Each row of the table is one of 19 crystals of space group Fm-3m, and the columns give the mean nearest-neighbour distance and density. These values were obtained by calculation with PET-OMat-S in UPET 0.3.1.

```
crystal     mean nearest-neighbour distance (Å)  density (g/cm³)
AgAu7                                    2.9373            17.22
AlAg3                                    2.8152             8.47
Li6VBr8                                  2.7057             3.64
Sr2FeMoSe6                               2.6810             5.38
Ca6SiBiN2                                2.6311             3.66
Sr2ZnWS6                                 2.5904             4.56
Sr2CuWS6                                 2.5793             4.68
CoCu3                                    2.4699             8.93
SrSnBi2O6                                2.3664             7.16
AsF3                                     2.3542             5.45
Sr2MoPbO6                                2.1966             5.97
Ba2CaMoO6                                2.1865             5.53
Sr2CdWO6                                 2.1717             6.48
Sr2TaGaO6                                2.1588             6.81
Sr2CaMoO6                                2.1587             4.69
CoPb2TeO6                                2.1474             8.71
Sr2CoWO6                                 2.1356             6.59
HfVF6                                    2.0190             4.08
ReWO6                                    1.9000             6.90
```

Plotting mean nearest-neighbour distance against density for these crystals would give no clear trend.